**Crystals of space group Fm-3m, volume per atom and density**

Calculated volume per atom and density for 11 crystals of space group Fm-3m (PBE+D3(BJ), Quantum ESPRESSO 7.5). The column of mean atomic mass was worked out from the formulae, not calculated.

```json
[
  {"crystal": "LuAl2BiO6", "volume per atom (Å³)": 10.189, "mean atomic mass (u)": 53, "density (g/cm³)": 8.7},
  {"crystal": "Ba3Sb", "volume per atom (Å³)": 39.189, "mean atomic mass (u)": 133, "density (g/cm³)": 5.7},
  {"crystal": "Li3Bi", "volume per atom (Å³)": 17.304, "mean atomic mass (u)": 57, "density (g/cm³)": 5.5},
  {"crystal": "Cs3Bi", "volume per atom (Å³)": 49.708, "mean atomic mass (u)": 152, "density (g/cm³)": 5.1},
  {"crystal": "Cs2TeBr6", "volume per atom (Å³)": 36.609, "mean atomic mass (u)": 97, "density (g/cm³)": 4.4},
  {"crystal": "Rb3Bi", "volume per atom (Å³)": 44.231, "mean atomic mass (u)": 116, "density (g/cm³)": 4.4},
  {"crystal": "KNaZn2F6", "volume per atom (Å³)": 13.367, "mean atomic mass (u)": 31, "density (g/cm³)": 3.8},
  {"crystal": "Rb3Sb", "volume per atom (Å³)": 41.886, "mean atomic mass (u)": 95, "density (g/cm³)": 3.7},
  {"crystal": "K3Bi", "volume per atom (Å³)": 37.866, "mean atomic mass (u)": 82, "density (g/cm³)": 3.6},
  {"crystal": "Cs2TeCl6", "volume per atom (Å³)": 32.344, "mean atomic mass (u)": 67, "density (g/cm³)": 3.5},
  {"crystal": "Na3Sb", "volume per atom (Å³)": 25.008, "mean atomic mass (u)": 48, "density (g/cm³)": 3.2}
]
```

In crystals whose volume per atom is larger, the mean atomic mass is mostly higher. Rb3Bi goes against this: its volume per atom is larger than that of Ba3Sb (44.231 Å³ against 39.189 Å³), yet its mean atomic mass of 116 u is lower than the 133 u of Ba3Sb. The largest volume per atom in the table is that of Cs3Bi (49.708 Å³), the smallest that of LuAl2BiO6 (10.189 Å³). Replacing one element by the next one down its group raises the volume per atom each time: K3Bi 37.866 Å³, Rb3Bi 44.231 Å³, Cs3Bi 49.708 Å³.